## Calculated volume per atom, density and band gap for crystals that contain magnesium

This report covers 8 crystals that contain magnesium. Their volume per atom, density and band gap were obtained from PBEsol calculations carried out with VASP. Unlike the other columns, the mean atomic mass needs no calculation. It follows from the formula.

| crystal | structure | volume per atom (Å³) | mean atomic mass (u) | density (g/cm³) | band gap (eV) |
|---|---|---|---|---|---|
| MgScGa3CdO8 | R3m | 11.37 | 37.06 | 5.41 | 2.39 |
| LiMg7 | Im-3m | 21.89 | 22.13 | 1.68 | 0.00 |
| MgGa2GeN4 | Pmm2 | 11.63 | 36.55 | 5.22 | 0.93 |
| Mg2In2HgSi | Pm | 21.87 | 84.49 | 6.42 | 0.00 |
| MgGa6Ir6 | P6/mmm | 15.63 | 122.77 | 13.04 | 0.00 |
| MgZn2Hg3S6 | P3m1 | 22.82 | 79.10 | 5.76 | 0.34 |
| Mg4TiSiO8 | F-43m | 9.98 | 21.51 | 3.58 | 4.65 |
| MgCo2O4 | spinel | 9.38 | 29.45 | 5.21 | 0.80 |

- A smaller band gap is usually found in the crystals with a larger volume per atom, although not in every case.
- Compare MgScGa3CdO8 with MgCo2O4. Although MgScGa3CdO8 has a larger volume per atom (11.37 Å³ versus 9.38 Å³), its band gap is larger (2.39 eV versus 0.80 eV).
- A further exception is MgZn2Hg3S6 compared with Mg2In2HgSi: MgZn2Hg3S6 has the larger volume per atom (22.82 Å³ against 21.87 Å³), yet its band gap is larger (0.34 eV against 0.00 eV).
- If we split the table into the 3 crystals that contain oxygen and the rest, the mean band gap comes out at 2.61 eV and 0.25 eV respectively.

Calculations of this kind do not tell us whether all of these crystals can actually be made. Some of them exist only on paper.